**The formation energy, Young's modulus and elastic constant C33 of crystals of three elements**

Listed below are 12 crystals of three elements together with their formation energy, Young's modulus and elastic constant C33, as calculated in SevenNet 0.13.0 at the SevenNet-0 level.

```json
[
  {"crystal": "CaZn2O3 (I4/mmm)", "formation energy (eV/atom)": -1.8411, "Young's modulus (GPa)": 137.1, "C33 (GPa)": 242.8},
  {"crystal": "HfVN2 (P4/mmm)", "formation energy (eV/atom)": -1.3141, "Young's modulus (GPa)": 161.2, "C33 (GPa)": 645.9},
  {"crystal": "LiScTe2 (R3m)", "formation energy (eV/atom)": -1.0097, "Young's modulus (GPa)": 17.0, "C33 (GPa)": 33.4},
  {"crystal": "Cd3BN3 (P4/mmm)", "formation energy (eV/atom)": 0.1299, "Young's modulus (GPa)": 73.5, "C33 (GPa)": 166.4},
  {"crystal": "Fe2Co3Cu3 (P4mm)", "formation energy (eV/atom)": 0.1052, "Young's modulus (GPa)": 136.4, "C33 (GPa)": 171.1},
  {"crystal": "Ni4Si3Ge (R3)", "formation energy (eV/atom)": -0.3862, "Young's modulus (GPa)": 68.8, "C33 (GPa)": 199.4},
  {"crystal": "YScN2 (P3m1)", "formation energy (eV/atom)": -1.6757, "Young's modulus (GPa)": 128.9, "C33 (GPa)": 179.2},
  {"crystal": "Ca2SO (P4/mmm)", "formation energy (eV/atom)": -2.3161, "Young's modulus (GPa)": 110.8, "C33 (GPa)": 136.4},
  {"crystal": "FeNi2Pt12 (I4/m)", "formation energy (eV/atom)": -0.0305, "Young's modulus (GPa)": 123.8, "C33 (GPa)": 239.0},
  {"crystal": "LiAlSe2 (R3m)", "formation energy (eV/atom)": -1.0013, "Young's modulus (GPa)": 40.0, "C33 (GPa)": 46.5},
  {"crystal": "TiAl8Co4 (I4/mmm)", "formation energy (eV/atom)": -0.5376, "Young's modulus (GPa)": 137.2, "C33 (GPa)": 200.4},
  {"crystal": "Co3Ni3Ir (R3m)", "formation energy (eV/atom)": 0.0791, "Young's modulus (GPa)": 199.5, "C33 (GPa)": 350.4}
]
```

The Young's modulus and the elastic constant C33 tend to rise together: a higher Young's modulus mostly goes with a higher elastic constant C33. The trend does not hold for Fe2Co3Cu3 and Ni4Si3Ge. Although the Young's modulus of Fe2Co3Cu3 is higher (136.4 GPa against 68.8 GPa), its elastic constant C33 of 171.1 GPa is lower than the 199.4 GPa of Ni4Si3Ge. Averaged over the 3 crystals that contain nitrogen, the elastic constant C33 is 330.5 GPa. For the remaining crystals it is 179.9 GPa.